## Calculated estimated Vickers hardness, Poisson's ratio, Debye temperature and formation energy of crystals that contain silicon

Calculated values of the estimated Vickers hardness, Poisson's ratio, Debye temperature and formation energy are reported here for 10 crystals that contain silicon. All calculations were carried out in CP2K at the PBE level.

```
crystal,structure,estimated Vickers hardness (GPa),Poisson's ratio,elastic Debye temperature (K),formation energy (eV/atom)
SiGe5N8,F-43m,25.6,0.1869,813,-0.05
Si3Ge5,P-43m,8.1,0.1936,420,0.04
SiGe2,Pmn2_1,7.9,0.1944,408,0.04
SiGe,wurtzite,8.4,0.1968,450,0.06
SiGe2,C2/m,7.7,0.2012,404,0.01
Si6Ge5Sn,P31m,7.9,0.2014,422,0.09
Si2Ge3Sn,I-4m2,6.9,0.2051,363,0.08
Si5Sn,P3m1,7.9,0.2159,472,0.13
Si6GeSn5,P31m,5.8,0.2231,328,0.18
SiGe7Sn2,R3m,5.5,0.2239,301,0.07
```

The Debye temperature ranges from 301 K for SiGe7Sn2 to 813 K for SiGe5N8. A tendency is seen for the estimated Vickers hardness to rise with the Debye temperature: a higher Debye temperature mostly goes with a higher estimated Vickers hardness. Against the trend, a higher Debye temperature is found for Si5Sn than for Si3Ge5 (472 K and 420 K), whereas the estimated Vickers hardness of Si5Sn is lower: 7.9 GPa, compared with 8.1 GPa. Averaged over the 5 crystals that contain tin, the Debye temperature is 377 K, while the remaining crystals average 499 K.